Point defects in crystals that contain phosphorus: outward shift of the neighbours, defect formation energy and maximum shift of a host atom

The table lists the outward shift of the neighbours, defect formation energy and maximum shift of a host atom of 10 point defects in crystals that contain phosphorus. All values were calculated with SevenNet-0 in SevenNet 0.13.0.

```
crystal    crystal structure                                               defect  mean outward shift of neighbours (Å)  defect formation energy (eV)  max. shift of a host atom (Å)
GaInP2                 P-4m2                   P-on-Ga antisite, cell of 32 atoms                                 −0.08                          1.26                            0.1
GaInAsP                  R3m                  As-on-In antisite, cell of 28 atoms                                 −0.07                          0.93                            0.1
In2AsP                   R3m                   P-on-As antisite, cell of 28 atoms                                 −0.07                          0.03                            0.1
Al6GaAs6P                 Cm           Al vacancy (site 6 of 6), cell of 27 atoms                                 −0.25                          2.68                            0.3
Al3GaP4                   Cm           Al vacancy (site 1 of 3), cell of 31 atoms                                 −0.26                          3.42                            0.3
MgSnP2                 I-42d                         Mg vacancy, cell of 31 atoms                                 −0.33                          3.05                            0.4
AlInAsP                   Cm  Al vacancy (next to 1 As and 3 P), cell of 35 atoms                                 −0.19                          2.98                            0.4
In4As3P                P-43m                          P vacancy, cell of 31 atoms                                 −0.40                          1.45                            0.4
Al2InP3                 P3m1  P vacancy (next to 3 Al and 1 In), cell of 23 atoms                                 −0.28                          3.01                            1.4
In4SbP3                P-43m                         In vacancy, cell of 31 atoms                                 −0.60                          1.53                            2.0
```

The 4 crystals that contain gallium have a mean outward shift of the neighbours of −0.17 Å. For the others, the mean is −0.31 Å. Crystals with a larger maximum shift of a host atom tend to have a smaller outward shift of the neighbours. The trend is not strict. Compare the Al vacancy in AlInAsP with the Al vacancy in Al3GaP4. The maximum shift of a host atom is 0.4 Å for the Al vacancy in AlInAsP and 0.3 Å for the Al vacancy in Al3GaP4. The outward shift of the neighbours, however, is −0.19 Å for the Al vacancy in AlInAsP and −0.26 Å for the Al vacancy in Al3GaP4, so that of the Al vacancy in AlInAsP is larger. The defects considered here carry no charge. Atoms removed or added are exchanged with the pure elements.